**Crystals of space group R3m: density of states near the Fermi level and volume per atom**

For 8 crystals of space group R3m I calculated the density of states near the Fermi level and volume per atom with PBE, using the unnamed plane-wave code, and collected the results below.

| crystal | DOS within 0.2 eV of the Fermi level (states/eV per atom) | volume per atom (Å³) |
|---|---|---|
| Mg2CoGeO4 | 0.4 | 10.506 |
| ZnSiAs2 | 0.2 | 22.545 |
| Ti4CrFe2Ir | 0.6 | 13.677 |
| LaY | 1.6 | 34.749 |
| Ga2In2Sb3As | 0.1 | 31.668 |
| GaInBiP | 0.1 | 29.719 |
| HfNb2VC4 | 0.4 | 11.014 |
| MgSiGe | 0.3 | 20.381 |

The largest volume per atom belongs to LaY (34.749 Å³), the smallest to Mg2CoGeO4 (10.506 Å³). Within this table, knowing the density of states near the Fermi level doesn't help much in guessing the volume per atom.